Phosphorus-doped crystals that contain sulfur: change in volume per atom, substitution energy and distance to the site's neighbours

The table below lists the change in volume per atom, substitution energy and distance to the site's neighbours of 11 phosphorus-doped crystals that contain sulfur, all calculated with rVV10 in the unnamed plane-wave code.

| crystal | crystal structure | defect | change in volume (%) | substitution energy (eV) | mean distance to neighbours (Å) |
|---|---|---|---|---|---|
| Bi2Te2S | R-3m | P-doped, cell of 35 atoms | -1.7 | 1.4 | 2.753 |
| HfTiSe2S2 | P3m1 | P-doped, cell of 24 atoms | -1.5 | 2.3 | 2.554 |
| InSbTe2S | R3m | P-doped, cell of 35 atoms | -1.5 | 0.7 | 2.649 |
| MoSeS | P-6m2 | P-doped, cell of 24 atoms | -1.0 | 1.2 | 2.410 |
| ZrHfTiS6 | P3m1 | P-doped, cell of 36 atoms | -0.8 | 2.6 | 2.590 |
| WMoTe2S2 | P-6m2 | P-doped, −1.6% biaxial strain in the (0001) plane, cell of 24 atoms | -0.7 | 1.2 | 2.479 |
| NbWSeS3 | Cm | P-doped, cell of 24 atoms | -0.5 | 1.3 | 2.470 |
| TaS2 | R3m | P-doped, cell of 24 atoms | -0.3 | 1.9 | 2.485 |
| NbMoS4 | Cm | P-doped, cell of 36 atoms | -0.2 | 1.9 | 2.460 |
| Ta2W2TeS7 | P3m1 | P-doped, cell of 36 atoms | 0.0 | 2.1 | 2.479 |
| Zn2In2S5 | R3m | P-doped, cell of 36 atoms | 0.1 | 2.1 | 2.282 |

On the whole, the change in volume per atom goes down as the distance to the site's neighbours goes up: where the distance to the site's neighbours is larger, the change in volume per atom tends to be smaller. The tendency does not hold everywhere. Compare P-doped TaS2 and P-doped MoSeS: the distance to the site's neighbours is 2.485 Å for P-doped TaS2 and 2.410 Å for P-doped MoSeS, while the change in volume per atom is -0.3 % for P-doped TaS2 and -1.0 % for P-doped MoSeS, so the change in volume per atom of P-doped TaS2 is larger. P-doped Bi2Te2S has the largest distance to the site's neighbours here, 2.753 Å, while P-doped Zn2In2S5 has the smallest distance to the site's neighbours, 2.282 Å. The defects considered here are neutral, with energies given for atoms exchanged with the pure elements.